Computed density, elastic constant C44 and bulk modulus of elemental crystals

Using the chgnet package with CHGNet 0.3.0, we calculated the density, elastic constant C44 and bulk modulus of 15 elemental crystals, and the results are collected in the table.

| crystal | structure | density (g/cm³) | C44 (GPa) | bulk modulus (GPa) |
|---|---|---|---|---|
| Pt | fcc | 20.6 | 41 | 236.5 |
| Hf | fcc | 13.2 | 24 | 111.8 |
| Ru | hcp | 12.0 | 26 | 296.6 |
| Ru | fcc | 12.0 | 87 | 283.8 |
| Rh | fcc | 12.0 | 77 | 226.9 |
| Pd | fcc | 11.4 | 47 | 161.2 |
| Mo | bcc | 10.0 | 43 | 291.8 |
| Co | fcc | 9.1 | 82 | 120.9 |
| Cu | fcc | 8.9 | 54 | 170.9 |
| Zr | P6/mmm | 6.5 | 4 | 96.2 |
| V | bcc | 6.3 | 44 | 161.2 |
| Y | fcc | 4.5 | 17 | 39.5 |
| C | diamond | 3.5 | 305 | 317.8 |
| Sc | fcc | 3.0 | 15 | 46.1 |
| Al | hcp | 2.7 | 9 | 55.7 |

C has the highest bulk modulus in the table, at 317.8 GPa, and Y the lowest, at 39.5 GPa. As a rule, though not always, the entries with a higher bulk modulus also show a higher elastic constant C44. For Ru (hcp) (bulk modulus 296.6 GPa, elastic constant C44 26 GPa) and Co (bulk modulus 120.9 GPa, elastic constant C44 82 GPa), the tendency fails: the higher bulk modulus belongs to Ru (hcp), yet its elastic constant C44 is lower.